Minimum direct gap, minimum optical phonon frequency and Debye temperature of crystals that contain hydrogen: calculated values

Scope: 13 crystals that contain hydrogen. Quantities: minimum direct gap, minimum optical phonon frequency and Debye temperature. Method: PBEsol, run in VASP 6.6.1.

| crystal | structure | minimum direct gap (eV) | min. optical phonon at Γ (cm⁻¹) | elastic Debye temperature (K) |
|---|---|---|---|---|
| BeH2 | rutile | 4.292 | 248 | 1458.06 |
| MgH2 | rutile | 4.408 | 182 | 726.60 |
| CaMgFeH6 | F-43m | 1.514 | 182 | 691.59 |
| Mg2RuH6 | Fm-3m | 2.981 | 184 | 652.06 |
| MgZnHF3 | Cmcm | 5.161 | 85 | 481.36 |
| K2ZnH4 | I4/mmm | 2.530 | 82 | 365.49 |
| SrHCl | P6_3/mmc | 3.427 | 83 | 330.73 |
| CaGaSnH | P3m1 | 0.922 | 134 | 318.17 |
| AgH | wurtzite | 1.974 | 56 | 257.80 |
| NaAgH2O2 | P2_12_12 | 2.288 | 46 | 251.69 |
| RbPTeH2O3 | Cm | 2.873 | 69 | 243.60 |
| Cs2HF | R-3m | 3.361 | 42 | 160.42 |
| AgHF2 | R-3m | 1.407 | 108 | 116.12 |

The extremes of Debye temperature are 1458.06 K for BeH2 and 116.12 K for AgHF2. Sorting by Debye temperature shows a tendency: a higher Debye temperature is usually paired with a higher minimum optical phonon frequency.

AgH departs from the tendency relative to AgHF2: a higher Debye temperature (257.80 K against 116.12 K) with a lower minimum optical phonon frequency (56 cm⁻¹ against 108 cm⁻¹). Averaged over the 3 crystals that contain silver, the Debye temperature is 208.54 K. Over the remaining crystals it is 542.81 K.

The calculations do not address whether these crystals can all be made. Some have not been made.